### Crystals of four elements: minimum direct gaps

Listed are 13 crystals of four elements together with their minimum direct gaps. The values were calculated in SIESTA with PBE. The crystal structures had been relaxed with r2SCAN before these calculations were performed. While the other quantities are calculated, the mean atomic mass is fixed by the chemical formula.

```
crystal      structure  mean atomic mass (u)  minimum direct gap (eV)
LaLuAl2O6          R32                    46                    4.856
Mg4HfSnO8         C2/m                    37                    3.105
Mg4HfTiO8         C2/m                    32                    3.023
La2ScAlO6       P4/mmm                    45                    2.954
Ca2MgWO6         Fm-3m                    38                    2.802
Mg2GeSnO6           R3                    34                    2.673
Ca4SnPbO8         P2/m                    44                    2.150
NaLaSn2O6        Fm-3m                    50                    1.447
Zr2As3PS12          Pm                    46                    1.286
Ba4SrSn5O15     P4/mmm                    59                    1.181
YHfNO2            Pmma                    63                    1.046
AgHgAsTe3           Cc                   128                    0.965
Sc4InBAs6         P3m1                    63                    0.218
```

The minimum direct gap and the mean atomic mass tend to move in opposite directions: where the minimum direct gap is larger, the mean atomic mass is mostly lower. An exception is LaLuAl2O6 compared with Mg2GeSnO6: its minimum direct gap is larger, 4.856 eV against 2.673 eV, yet its mean atomic mass, 46 u, is higher than the 34 u of Mg2GeSnO6. Separating the 3 crystals that contain arsenic from the others gives mean minimum direct gap values of 0.823 eV and 2.524 eV respectively. Of all entries, the minimum direct gap is largest for LaLuAl2O6 and smallest for Sc4InBAs6, the values being 4.856 eV and 0.218 eV respectively.

Such calculations leave open whether all of these crystals are accessible in practice. Some of them exist only as theoretical structures.